The table lists the minimum direct gap and effective electron mass of 8 crystals that contain chlorine, calculated with LDA in Elk 10.4.9. Structures had been relaxed with PBE before these calculations. Unlike the other columns, the mean atomic mass comes from the formula alone.

| crystal | structure | mean atomic mass (u) | minimum direct gap (eV) | electron mass (mₑ) |
|---|---|---|---|---|
| CuCl | zinc blende | 49 | 0.4 | 0.173 |
| Na3I2Cl | P-3m1 | 60 | 3.0 | 0.311 |
| CsRbICl | P4mm | 95 | 3.7 | 0.382 |
| Li4BrCl3 | Cmmm | 27 | 5.1 | 0.438 |
| Ca3PCl3 | Pm-3m | 37 | 1.7 | 0.445 |
| CsRbClF | P4mm | 68 | 4.5 | 0.449 |
| CsSnI2Cl | Pmmm | 108 | 1.7 | 0.750 |
| YBe2N2Cl | P-6m2 | 28 | 1.5 | 1.045 |

The minimum direct gap shows no clear dependence on the effective electron mass in these data. With almost equal effective electron mass, 0.445 mₑ for Ca3PCl3 and 0.449 mₑ for CsRbClF, the two differ clearly in minimum direct gap: 1.7 eV against 4.5 eV.